## Calculated values of formation energy, volume per atom, density and density of states near the Fermi level for crystals that contain nickel

The table reports formation energy, volume per atom, density and density of states near the Fermi level for 7 crystals that contain nickel. These values were not measured but calculated, with BEEF-vdW in VASP 6.6.1.

```
crystal           formation energy (eV/atom)  volume per atom (Å³)  density (g/cm³)  DOS within 0.2 eV of the Fermi level (states/eV per atom)
TiNiSi2 (Pmn2_1)                       −0.52                13.074              5.2                                                      0.392
ZrNiSi2 (Pmn2_1)                       −0.62                14.475              5.9                                                      0.304
Ni5SiAs (P4/mmm)                       −0.33                12.119              7.8                                                      0.604
Ni5GeAs (P4/mmm)                       −0.24                12.515              8.4                                                      0.637
HfNiSi2 (Pmn2_1)                       −0.54                14.207              8.6                                                      0.292
CrNi4 (I4/m)                            0.01                11.003              8.7                                                      1.347
Ni4Mo (I4/m)                           −0.07                11.841              9.3                                                      1.087
```

A broad positive relation between density of states near the Fermi level and formation energy is seen: the crystals with a higher density of states near the Fermi level mostly show a higher formation energy. One deviation is seen for ZrNiSi2 compared with HfNiSi2: the density of states near the Fermi level is higher for ZrNiSi2 (0.304 states/eV per atom) than for HfNiSi2 (0.292 states/eV per atom), whereas the formation energy of ZrNiSi2 (−0.62 eV/atom) is lower than that of HfNiSi2 (−0.54 eV/atom). Averaged over the 4 crystals that contain silicon, the density of states near the Fermi level is 0.398 states/eV per atom. For the other crystals, the average is 1.024 states/eV per atom. Along the series TiNiSi2 0.392 states/eV per atom, ZrNiSi2 0.304 states/eV per atom, HfNiSi2 0.292 states/eV per atom, in which one element is replaced by the next member of its group, the density of states near the Fermi level falls at each step. The density of states near the Fermi level is highest for CrNi4 (1.347 states/eV per atom) and lowest for HfNiSi2 (0.292 states/eV per atom).